**Computed elastic constant C44, maximum zone-centre phonon frequency without LO shift and longitudinal speed of sound of crystals of space group Fm-3m**

The table below lists 8 crystals of space group Fm-3m with their elastic constant C44, maximum zone-centre phonon frequency without LO shift and longitudinal speed of sound, all calculated with MACE-MPA-0 in MACE.

| crystal | C44 (GPa) | max. phonon at Γ, no LO shift (cm⁻¹) | longitudinal speed of sound (km/s) |
|---|---|---|---|
| Ca6AuSiN2 | 38.66 | 352.38 | 5.29 |
| Fe2Co21B6 | 118.89 | 576.93 | 6.72 |
| Ba2MgTeO6 | 84.38 | 663.80 | 5.51 |
| Ba2HfPbO6 | 68.69 | 721.97 | 5.38 |
| BaCaSn2O6 | 79.81 | 756.44 | 6.52 |
| Ca2TiTaO6 | 54.69 | 801.26 | 7.21 |
| Ca2TiReO6 | 49.20 | 810.80 | 7.08 |
| K2TaVO6 | 96.84 | 824.57 | 7.57 |

For the maximum zone-centre phonon frequency without LO shift, the range runs from 352.38 cm⁻¹ for Ca6AuSiN2 up to 824.57 cm⁻¹ for K2TaVO6. Broadly speaking, the crystals whose longitudinal speed of sound is higher are also the ones whose maximum zone-centre phonon frequency without LO shift is higher. For Fe2Co21B6 against Ba2HfPbO6 it works the other way: the higher longitudinal speed of sound belongs to Fe2Co21B6 (6.72 km/s against 5.38 km/s), but the maximum zone-centre phonon frequency without LO shift of Fe2Co21B6 is lower (576.93 cm⁻¹ against 721.97 cm⁻¹). The longitudinal speed of sound barely differs between Ca6AuSiN2 (5.29 km/s) and Ba2HfPbO6 (5.38 km/s), yet the maximum zone-centre phonon frequency without LO shift is 352.38 cm⁻¹ for the first and 721.97 cm⁻¹ for the second.